The table lists lattice parameter a, minimum optical phonon frequency and minimum direct gap for 7 crystals of space group P31m that contain oxygen, calculated with PBEsol in VASP 6.6.1.

```
crystal     a (Å)  min. optical phonon at Γ (cm⁻¹)  minimum direct gap (eV)
MgZn5O6     5.616                            95.16                      1.1
Mg3Zn2CdO6  5.756                           109.95                      1.3
Na6S5O      7.431                            28.91                      1.3
Mg5ZnO6     5.680                           152.58                      2.9
K3As5O9     8.286                            34.03                      3.0
Rb3As5O9    8.339                           -37.95                      3.0
Cs3As5O9    8.464                           -28.90                      3.1
```

The minimum direct gap is largest for Cs3As5O9 and smallest for MgZn5O6, at 3.1 eV and 1.1 eV. In most cases a larger minimum direct gap comes with a larger lattice parameter a.

Not every pair follows this. For Mg5ZnO6 the minimum direct gap is 2.9 eV, for Na6S5O it is 1.3 eV, yet the lattice parameter a of Mg5ZnO6, at 5.680 Å, is smaller than the 7.431 Å of Na6S5O. Crystals that contain arsenic, 3 in all, show a mean minimum direct gap of 3.0 eV. For the others the mean is 1.6 eV. Any frequency listed below zero is imaginary, which means this form of the structure is not stable.